For 12 films with (11-20) faces that contain nitrogen we now have band gap, ionisation energy and electron affinity, calculated at the r2SCAN level in VASP. They are all in the table. All geometries had been relaxed with PBE before this step.

```
crystal,crystal structure,film,band gap (eV),ionisation energy (eV),electron affinity (eV)
InN(11-20),wurtzite,7.2 Å,0.71,5.52,4.806
InAlN2(11-20),P3m1,10.0 Å,1.30,5.43,4.128
Al2PN(11-20),R3m,8.7 Å,1.11,5.22,4.117
GaInAsN(11-20),P3m1,3.7 Å,1.63,5.39,3.760
Al5Ga3In2N10(11-20),–,"8 Å, In at the surface",1.58,5.32,3.741
B2PN(11-20),P3m1,8.7 Å,1.12,4.85,3.738
GaAlN2(11-20),–,"8 Å, Ga at the surface",2.47,5.92,3.451
AlN(11-20),wurtzite,4.7 Å,2.49,5.58,3.083
Sc3AlN4(11-20),R-3m,7.8 Å,0.58,3.48,2.902
YAlN2(11-20),R3m,6.8 Å,1.77,3.62,1.851
ScAlN2(11-20),P3m1,10.0 Å,2.60,4.40,1.806
Sc2Al5Ga3N10(11-20),–,"8 Å, Sc at the surface",2.67,4.48,1.804
```

In most cases the crystal with the larger electron affinity has the smaller band gap. Not every pair follows it. For GaInAsN(11-20) the electron affinity is 3.760 eV and for Sc3AlN4(11-20) it is 2.902 eV, but the band gap of GaInAsN(11-20) (1.63 eV) is larger than that of Sc3AlN4(11-20) (0.58 eV). Of all crystals in the table, InN(11-20) has the largest electron affinity (4.806 eV) and Sc2Al5Ga3N10(11-20) the smallest electron affinity (1.804 eV). Splitting the table: the 3 crystals that contain scandium average 2.171 eV in electron affinity, the rest 3.631 eV.